Here we have 13 films with (100) faces, and for each one the table lists the density of states near the Fermi level and work function, all calculated with RPBE in SIESTA. These calculations start from structures relaxed earlier with another method, namely PBE.

| crystal | crystal structure | film | DOS within 0.2 eV of the Fermi level (states/eV per atom) | work function (eV) |
|---|---|---|---|---|
| Pt2SiGe(100) | – | 8 Å, Ge at the surface | 0.279 | 4.728 |
| Nb2CN(100) | C2/m | 20.0 Å | 0.378 | 3.116 |
| NiPdGe(100) | P4/nmm | 9.1 Å | 0.381 | 4.292 |
| HfSi(100) | Pnma | 6.9 Å | 0.443 | 2.291 |
| W4BO(100) | I-4m2 | 6.5 Å | 0.454 | 4.153 |
| WMoSi4(100) | C2/m | 8.1 Å | 0.536 | 4.315 |
| HfTiSi2Ge2(100) | C2 | 6.6 Å | 0.588 | 3.862 |
| CoMo2S4(100) | C2/m | 11.3 Å | 0.590 | 3.226 |
| CaMnSi(100) | P4/nmm | 5.9 Å | 0.668 | 2.460 |
| Ni2CuSn(100) | Ama2 | 8.6 Å | 0.731 | 4.374 |
| IrRu2(100) | Immm | 5.4 Å | 1.316 | 4.247 |
| TaV(100) | P2_1/m | 8.3 Å | 1.605 | 3.086 |
| Rh5Ir(100) | C2/m | 6.6 Å | 1.756 | 4.647 |

If we look down the density of states near the Fermi level column, Rh5Ir(100) has the highest density of states near the Fermi level, 1.756 states/eV per atom, while Pt2SiGe(100) has the lowest density of states near the Fermi level, 0.279 states/eV per atom. Here the density of states near the Fermi level doesn't say much about the work function, and the two don't line up in any clear way. A pair worth pointing out is Nb2CN(100) and NiPdGe(100), whose density of states near the Fermi level is nearly equal at 0.378 states/eV per atom and 0.381 states/eV per atom while their work function clearly isn't, at 3.116 eV and 4.292 eV.